# Crystals of the Cu3Au type: lattice parameter a and minimum optical phonon frequency

The lattice parameter a and minimum optical phonon frequency given here for 18 crystals of the Cu3Au type are computed values. They come from MACE-MPA-0 calculations carried out with MACE 0.3.16.

```
crystal  a (Å)  min. optical phonon at Γ (cm⁻¹)
VRu3      3.81                            93.41
Ni3Ge     3.58                           152.12
TaRu3     3.92                            68.31
Ir3W      3.89                           106.09
Co3Ag     3.70                            71.12
TaPt3     3.99                            85.89
TaHg3     4.33                            61.90
LaPb3     4.96                            46.30
Mg3Sn     4.48                           119.03
FeNi3     3.55                           194.78
FePd3     3.90                           130.50
InAu3     4.23                            47.36
HgSb3     4.76                           -73.27
Ti3Hg     4.12                           114.02
NbRu3     3.92                            65.49
GaNi3     3.58                           158.14
PtRu3     3.85                            95.11
TiZn3     3.93                           133.70
```

- Crystals with a higher minimum optical phonon frequency tend to have a smaller lattice parameter a. The trend is not strict.
- Compare TiZn3 with Co3Ag. The minimum optical phonon frequency is 133.70 cm⁻¹ for TiZn3 and 71.12 cm⁻¹ for Co3Ag. The lattice parameter a, however, is 3.93 Å for TiZn3 and 3.70 Å for Co3Ag, so that of TiZn3 is larger.
- The minimum optical phonon frequency of FeNi3 is the highest in this set, at 194.78 cm⁻¹. At the other end, HgSb3 has a minimum optical phonon frequency of -73.27 cm⁻¹.
- In the series VRu3 93.41 cm⁻¹, NbRu3 65.49 cm⁻¹, TaRu3 68.31 cm⁻¹, one element moves down its group. The minimum optical phonon frequency does not change in one direction throughout.
- Splitting the table helps here. The 3 crystals that contain nickel average 168.35 cm⁻¹ in minimum optical phonon frequency, and the rest average 77.66 cm⁻¹.

Some phonon frequencies in the table may be negative. These are imaginary frequencies. Their presence means the structure cannot be stable in the form shown.